**Computed band gaps for crystals that contain hafnium**

Using VASP at the HSE06 level, the band gaps were worked out for 11 crystals that contain hafnium, as the table shows. All crystal structures had been relaxed beforehand using PBE. The column of mean atomic masses derived from the formulas, not from the calculations.

| crystal | mean atomic mass (u) | band gap (eV) |
|---|---|---|
| ZrHfTi2O8 (Pmmm) | 41 | 3.247 |
| HfSiGeSnO8 (Pmmm) | 44 | 3.003 |
| HfSiO4 (R-3m) | 45 | 5.326 |
| Sr2HfTiO6 (P4mm) | 50 | 3.271 |
| ZrHf2SiO8 (Cm) | 50 | 5.282 |
| HfTi2Sn3O9 (P4mm) | 52 | 2.022 |
| Sc2HfPbO6 (Pmn2_1) | 57 | 4.436 |
| Ba2HfTiO6 (P4mm) | 60 | 3.873 |
| Hf2AgSbO6 (R3) | 68 | 4.196 |
| HfPbO3 (R3m) | 87 | 4.106 |
| HfTiSe4 (Pm) | 90 | 1.181 |

The largest band gap belonged to HfSiO4 (5.326 eV), the smallest to HfTiSe4 (1.181 eV). In this table, the band gap and the mean atomic mass showed no clear relation to each other. For the 5 crystals that contain titanium, the average band gap was 2.719 eV. The remaining crystals averaged 4.391 eV.